# Table of minimum optical phonon frequency, volume per atom and maximum zone-centre phonon frequency without LO shift: crystals of space group Pmn2_1

The table lists the minimum optical phonon frequency, volume per atom and maximum zone-centre phonon frequency without LO shift of 7 crystals of space group Pmn2_1, calculated with PET-OMat-S in UPET. The mean atomic mass comes from the chemical formula, not from the calculations.

| crystal | min. optical phonon at Γ (cm⁻¹) | volume per atom (Å³) | max. phonon at Γ, no LO shift (cm⁻¹) | mean atomic mass (u) |
|---|---|---|---|---|
| In2PN | 47 | 20.68 | 467.7 | 68.7 |
| BaCaH4 | 61 | 15.39 | 1006.5 | 30.2 |
| AlNiPdBi | 63 | 17.45 | 278.4 | 100.3 |
| NiPdSn2 | 73 | 18.49 | 198.6 | 100.6 |
| NiPdGe2 | 83 | 15.22 | 253.4 | 77.6 |
| PdIrSiGe | 85 | 15.53 | 378.4 | 99.8 |
| NiPdSi2 | 101 | 13.63 | 415.1 | 55.3 |

In2PN has the largest volume per atom, 20.68 Å³, while NiPdSi2 has the smallest, 13.63 Å³. Where the volume per atom is larger, the minimum optical phonon frequency is usually lower.

The tendency fails for NiPdSn2 and BaCaH4. Although NiPdSn2 has the larger volume per atom, 18.49 Å³ against 15.39 Å³, its minimum optical phonon frequency of 73 cm⁻¹ is higher than the 61 cm⁻¹ of BaCaH4. BaCaH4 and NiPdGe2 match closely in volume per atom (15.39 Å³, 15.22 Å³) yet not in minimum optical phonon frequency (61 cm⁻¹, 83 cm⁻¹). Down the group, the volume per atom rises without a break: NiPdSi2 13.63 Å³, NiPdGe2 15.22 Å³, NiPdSn2 18.49 Å³.